### Ionisation energy, mean nearest-neighbour distance, band gap and surface energy for a set of films that contain sulfur

r2SCAN calculations performed in the unnamed code provide the ionisation energy, mean nearest-neighbour distance, band gap and surface energy of the 6 films that contain sulfur collected here.

| crystal | crystal structure | film | ionisation energy (eV) | mean nearest-neighbour distance (Å) | band gap (eV) | surface energy (J/m²) |
|---|---|---|---|---|---|---|
| Mg6Se5S(010) | C2/m | 11.5 Å | 5.228 | 2.59 | 1.8 | 0.78 |
| Cd5SeS4(11-20) | R3m | 8.5 Å | 6.200 | 2.50 | 2.0 | 0.42 |
| Zn2Cd2SeS3(11-20) | R3m | 10.0 Å | 6.107 | 2.39 | 2.1 | 0.42 |
| PbSO3(010) | P2_1/m | 10.6 Å | 6.311 | 1.72 | 3.5 | 0.41 |
| Zn2SeS(11-20) | P3m1 | 7.8 Å | 6.251 | 2.32 | 2.9 | 0.40 |
| ZnCd2Hg2S5(010) | Cm | 4.1 Å | 6.027 | 2.38 | 2.1 | 0.31 |

The band gap ranges from 1.8 eV for Mg6Se5S(010) to 3.5 eV for PbSO3(010). A larger band gap is, for most entries, accompanied by a smaller mean nearest-neighbour distance. Averaged over the 3 crystals that contain cadmium, the band gap is 2.1 eV. For the remaining crystals the mean is 2.7 eV.